# Table of surface energy and mean nearest-neighbour distance, films that contain chlorine

Listed: surface energy and mean nearest-neighbour distance of 15 films that contain chlorine. All values were calculated with PET-OMAD-S in UPET.

\begin{tabular}{lrrrr}
\hline
crystal & crystal structure & film & surface energy (J/m²) & mean nearest-neighbour distance (Å) \\
\hline
Rb2PdCl6(111) & Fm-3m & 5.7 Å & 0.1 & 2.5427 \\
Na2Ag3Cl5(010) & C2/m & 5.9 Å & 0.3 & 2.5698 \\
Cu2BrCl(010) & Pmc2\_1 & 13.2 Å & -0.1 & 2.2976 \\
Cu2AgCl3(100) & I-4m2 & 3.8 Å & 0.1 & 2.2484 \\
AgCl(110) & rock salt & 3.8 Å & 0.3 & 2.5225 \\
BaCl2(110) & fluorite & 12.9 Å & 0.3 & 3.0755 \\
RbCl(001) & rock salt & 6.5 Å & 0.1 & 3.2069 \\
Ca2BrCl3(11-20) & P-6m2 & 11.8 Å & 0.1 & 2.6462 \\
Hg2P3Cl(001) & C2/c & 11.2 Å & 0.6 & 2.4003 \\
K4NaCl5(010) & Immm & 9.2 Å & 0.1 & 3.0011 \\
K2Na3Cl5(100) & I4/mmm & 4.2 Å & 0.2 & 2.7412 \\
Ti2NCl(11-20) & P-6m2 & 9.0 Å & 1.1 & 2.1514 \\
CaCl2(111) & fluorite & 3.8 Å & 0.2 & 2.9021 \\
RbK2Cl3(010) & Immm & 6.4 Å & 0.1 & 3.1055 \\
Rb2SbCl6(111) & Fm-3m & 11.7 Å & 0.0 & 2.7267 \\
\hline
\end{tabular}

In this set, the mean nearest-neighbour distance and the surface energy appear unrelated. The mean nearest-neighbour distance ranges from 2.1514 Å for Ti2NCl(11-20) to 3.2069 Å for RbCl(001).